This page collects calculated Fermi velocity and mean nearest-neighbour distance for 11 elemental crystals. The calculations used LAK as implemented in VASP 6.6.1.

```
crystal	structure	mean Fermi velocity (×10⁵ m/s)	mean nearest-neighbour distance (Å)
Ni	fcc	3.6	2.51
Cu	hcp	10.4	2.58
Ru	Fmm2	5.8	2.61
Ir	P4_2/mnm	3.8	2.68
Ge	Pm-3m	14.1	2.73
Tc	hcp	5.2	2.74
Mo	hcp	5.6	2.76
Pt	fcc	4.1	2.83
W	fcc	4.4	2.88
Au	fcc	14.4	3.01
Sc	fcc	3.1	3.33
```

Knowing the Fermi velocity of a crystal in this table says little about its mean nearest-neighbour distance. The highest Fermi velocity in the table belongs to Au (14.4 ×10⁵ m/s), the lowest to Sc (3.1 ×10⁵ m/s).